### Calculated minimum direct gaps for crystals of three elements

Here we list minimum direct gaps for 11 crystals of three elements. The calculations used r2SCAN+rVV10 and were run in VASP. The crystal structures were relaxed with r2SCAN before these calculations. Mean atomic mass comes from the chemical formula, not from the calculations.

```
crystal             mean atomic mass (u)  minimum direct gap (eV)
Al4InSb5 (R3m)                        83                     1.18
CsTaSe3 (P6_3mc)                     110                     0.28
Rb2SnBr6 (Fm-3m)                      85                     1.63
Sc5Al3N8 (P-6m2)                      26                     2.40
LiAlO2 (I4_1/amd)                     16                     7.43
LaCrO3 (R-3c)                         48                     2.41
Ag2PbO2 (I4_1/amd)                    91                     1.51
SiGeSn2 (P2_1/m)                      85                     0.20
KSbO3 (R-3)                           42                     3.70
Mg2ZnO3 (P-6m2)                       27                     2.91
CsTaS3 (P6_3mc)                       82                     0.67
```

- The minimum direct gap is largest for LiAlO2 and smallest for SiGeSn2. The values are 7.43 eV and 0.20 eV.
- In most cases, the minimum direct gap is smaller where the mean atomic mass is higher. This is a tendency, not a rule.
- Rb2SnBr6 is an exception. Its mean atomic mass is higher than that of CsTaS3 (85 u against 82 u). Yet its minimum direct gap is larger: 1.63 eV against 0.67 eV.
- The 5 crystals that contain oxygen have a mean minimum direct gap of 3.59 eV. The others have a mean of 1.06 eV.